A table of maximum shift of a host atom, defect formation energy and outward shift of the neighbours for point defects in crystals that contain oxygen

The table lists maximum shift of a host atom, defect formation energy and outward shift of the neighbours for 10 point defects in crystals that contain oxygen. All values were obtained from PET-OMat-S calculations in UPET 0.3.1.

| crystal | crystal structure | defect | max. shift of a host atom (Å) | defect formation energy (eV) | mean outward shift of neighbours (Å) |
|---|---|---|---|---|---|
| InCuO2 | R-3m | In-on-Cu antisite, −2% biaxial strain in the (0001) plane, cell of 28 atoms | 0.202 | 0.278 | 0.19 |
| Cu2O | Pn-3m | Cu vacancy, cell of 23 atoms | 0.161 | 0.348 | -0.16 |
| ZnO | wurtzite | O vacancy, cell of 35 atoms | 0.222 | 0.872 | -0.19 |
| BaRuO3 | P6_3/mmc | Ru vacancy, cell of 39 atoms | 0.350 | 1.184 | 0.17 |
| SiO2 | Ima2 | O vacancy (site 2 of 3), cell of 35 atoms | 0.375 | 1.196 | -0.30 |
| MgZnGeO4 | I2_12_12_1 | Ge-on-Zn antisite, cell of 28 atoms | 0.323 | 1.860 | 0.15 |
| ZnGeO3 | R-3 | Zn-on-Ge antisite, cell of 40 atoms | 0.156 | 3.975 | 0.11 |
| MgZn2O3 | Cmc2_1 | Zn vacancy (site 2 of 2), cell of 23 atoms | 0.205 | 5.513 | 0.18 |
| BaSn2PbO6 | Amm2 | Sn vacancy, cell of 29 atoms | 0.845 | 6.755 | 0.17 |
| SnSiO4 | P-42_1m | Sn vacancy, cell of 23 atoms | 0.110 | 9.487 | 0.08 |

We see no systematic dependence of outward shift of the neighbours on defect formation energy here.

Here the defects carry no charge, and their energies assume atoms are exchanged with the pure elements.